## Results for crystals of space group P1 that contain bromine: lattice parameter c and lattice parameter b

Values of lattice parameter c and lattice parameter b for 11 crystals of space group P1 that contain bromine are given below. They were calculated with GPAW at the PBE+D3(BJ) level. Mean atomic mass comes from the chemical formula, not from the calculations.

```
crystal     mean atomic mass (u)  c (Å)  b (Å)
TaNbBr5Cl3                  78.0   7.32  6.981
YTaIBr7                     95.6   7.79  6.756
ZrHfBr7Cl                   86.4   7.81  6.623
ZrBr3Cl                     73.3   7.70  6.605
YTaBr7Cl                    86.5   7.78  6.548
ZrHfBr3Cl5                  68.7   7.59  6.482
Zr2Br3Cl5                   59.9   7.59  6.469
YTaBr7F                     84.8   7.70  6.448
HfTiBr5Cl3                  73.2   7.66  6.358
YTaBr3Cl5                   68.7   7.64  6.318
HfTiBrCl7                   55.4   7.26  6.310
```

Crystals with a larger lattice parameter c mostly have a higher mean atomic mass as well. YTaBr3Cl5 and TaNbBr5Cl3 go against this tendency. YTaBr3Cl5 has the larger lattice parameter c of the two (7.64 Å against 7.32 Å). Yet its mean atomic mass is lower: 68.7 u against 78.0 u. Of the crystals listed, 4 contain yttrium. Their mean lattice parameter c is 7.73 Å, against 7.56 Å for the others.